## Computed elastic constant C44 and formation energy for a set of crystals that contain tin

Listed below are the elastic constant C44 and formation energy of 10 crystals that contain tin, as calculated using r2SCAN and the GPAW code.

```
crystal          structure  C44 (GPa)  formation energy (eV/atom)
ScAuSn        half-Heusler       61.9                       -0.87
GeSnSe2             P4/mmm       24.4                       -0.23
SnS              rock salt       21.1                       -0.41
MgSnPbS3              P3m1       44.1                       -0.87
CsSnCl3   cubic perovskite        6.3                       -1.63
LiNi2Sn            Heusler       80.1                       -0.21
GeSn                  P3m1       28.2                        0.09
LuAuSn        half-Heusler       56.2                       -0.90
LiCdPtSn             F-43m       55.7                       -0.49
MnPd2Sn            Heusler       68.9                       -0.52
```

The elastic constant C44 is highest for LiNi2Sn (80.1 GPa) and lowest for CsSnCl3 (6.3 GPa). Within this set, the formation energy does not vary in any consistent way with the elastic constant C44.